The table below lists the Young's modulus, elastic constant C44 and transverse speed of sound of 10 crystals of four elements, as they were calculated with MACE-MPA-0 in MACE.

```
crystal	structure	Young's modulus (GPa)	C44 (GPa)	transverse speed of sound (km/s)
AlIn2AuSb4	P-4m2	37.3	18	1.52
Zn3HgSe2S2	P3m1	63.4	21	2.11
AlAu2BiO4	P-3m1	70.8	23	1.61
Al3NiCuPt	P3m1	95.7	34	2.02
BaTaPO2	P4/mmm	156.6	38	2.92
HfAl2SnO6	R3	171.8	49	3.12
ScGa2BiO6	R3	149.5	52	2.88
ZrTa2SiC2	P-3m1	203.9	60	2.75
Ba2HfRuO6	P4/mmm	211.9	82	3.30
TaNbVC3	I4mm	477.1	154	4.52
```

The values of the Young's modulus spanned the range between AlIn2AuSb4, with 37.3 GPa, and TaNbVC3, with 477.1 GPa. The Young's modulus and the elastic constant C44 went largely together: a higher Young's modulus usually came with a higher elastic constant C44. One exception was BaTaPO2: its Young's modulus was higher than that of ScGa2BiO6 (156.6 GPa against 149.5 GPa), yet its elastic constant C44, 38 GPa, was lower than the 52 GPa of ScGa2BiO6.